## Calculated band gap and effective electron mass of crystals of space group Pc

Listed below are 8 crystals of space group Pc together with their band gap and effective electron mass. These values were obtained from PBEsol calculations in VASP 6.6.1.

```
crystal     band gap (eV)  electron mass (mₑ)
Fe2GeSeS2           0.320                1.08
ZrGeO4              3.547                0.94
NaLiB2O4            4.848                0.57
Li2Ga2S3O           2.909                0.35
MgZnPI              0.835                0.18
MgCdSeS             1.615                0.17
AlGaInP3            1.288                0.13
AlGaCu2Te4          0.522                0.07
```

Comparing effective electron mass with band gap across the table does not reveal a consistent trend. Averaged over the 3 crystals that contain gallium, the effective electron mass is 0.18 mₑ. For the others, the average is 0.59 mₑ.